**Calculated work function and density of states near the Fermi level for films that contain tungsten**

Below are the work function and density of states near the Fermi level of 11 films that contain tungsten. The calculations used LDA as implemented in PySCF. These calculations start from structures relaxed with PBE.

| crystal | crystal structure | film | work function (eV) | DOS within 0.2 eV of the Fermi level (states/eV per atom) |
|---|---|---|---|---|
| WSi2(100) | I4/mmm | 4.8 Å | 5.3 | 0.82 |
| WMo(001) | – | 9 Å, Mo at the surface | 5.2 | 0.80 |
| W2Mo3(100) | C2/m | 12.9 Å | 4.6 | 0.74 |
| TaW2Mo(001) | – | 9 Å, Ta at the surface | 5.3 | 0.71 |
| W2Si2GeSn(110) | – | 9 Å, Sn at the surface | 4.8 | 0.66 |
| PtW2Si2Ge(110) | – | 9 Å, Pt at the surface | 5.4 | 0.64 |
| WSiGe(110) | – | 9 Å, Ge at the surface | 4.7 | 0.60 |
| WMoSi3Ge(110) | P4mm | 9.2 Å | 4.7 | 0.51 |
| WP2(010) | Cmc2_1 | 11.2 Å | 5.3 | 0.39 |
| Ta5W2N7(11-20) | – | 10 Å, W at the surface | 5.2 | 0.39 |
| NbW2Si6(100) | C2/m | 11.9 Å | 5.0 | 0.33 |

PtW2Si2Ge(110) has the largest work function in the table, 5.4 eV, and W2Mo3(100) has the smallest work function, 4.6 eV. No clear trend links the density of states near the Fermi level to the work function across these crystals.